**Formation energy, shear modulus, bulk modulus and Debye temperature across crystals of space group P2_1/m**

For this table we took 17 crystals of space group P2_1/m and ran PBEsol calculations in VASP to get their formation energy, shear modulus, bulk modulus and Debye temperature.

| crystal | formation energy (eV/atom) | shear modulus (GPa) | bulk modulus (GPa) | elastic Debye temperature (K) |
|---|---|---|---|---|
| ZrInAgTe3 | -0.5045 | 19 | 33 | 180 |
| Ba2BrClF2 | -3.2817 | 20 | 46 | 231 |
| SrTeO3 | -2.0176 | 22 | 56 | 269 |
| ZrHfSe4 | -1.2813 | 33 | 71 | 253 |
| Al2AsP | -0.2192 | 38 | 71 | 422 |
| HfTiSe4 | -1.1258 | 32 | 71 | 254 |
| Si5Sn | 0.0741 | 52 | 81 | 470 |
| HfTiS4 | -1.4060 | 40 | 83 | 345 |
| ZrHfS4 | -1.5824 | 41 | 83 | 334 |
| GeSn2N4 | 0.0895 | 42 | 135 | 365 |
| Ge2SnN4 | -0.0425 | 56 | 160 | 444 |
| Mg2ZnO3 | -2.3478 | 101 | 169 | 723 |
| Si2PbN4 | -0.3754 | 47 | 170 | 407 |
| AgMo | 0.3846 | 67 | 179 | 334 |
| TaNb | -0.0053 | 55 | 197 | 266 |
| ZrHfO4 | -3.5923 | 77 | 199 | 455 |
| NbMo | -0.0886 | 83 | 232 | 388 |

We saw shear modulus follow bulk modulus in the main, so that a higher bulk modulus usually went with a higher shear modulus. An exception we marked was TaNb. Its bulk modulus of 197 GPa was higher than the 169 GPa of Mg2ZnO3, but its shear modulus of 55 GPa came out lower than the 101 GPa of Mg2ZnO3. Likewise, when we put GeSn2N4 next to Si5Sn, GeSn2N4 had the higher bulk modulus at 135 GPa compared with 81 GPa, but for shear modulus it was the other way round from what the trend suggested, with 42 GPa for GeSn2N4 being lower than 52 GPa for Si5Sn. For Mg2ZnO3 and Si2PbN4 the bulk modulus was practically the same (169 GPa and 170 GPa), while the shear modulus was not, with 101 GPa for Mg2ZnO3 and 47 GPa for Si2PbN4. For shear modulus, the range ran from 19 GPa for ZrInAgTe3 up to 101 GPa for Mg2ZnO3. Going down the group in the series ZrHfO4 77 GPa, ZrHfS4 41 GPa, ZrHfSe4 33 GPa, the shear modulus fell at every step.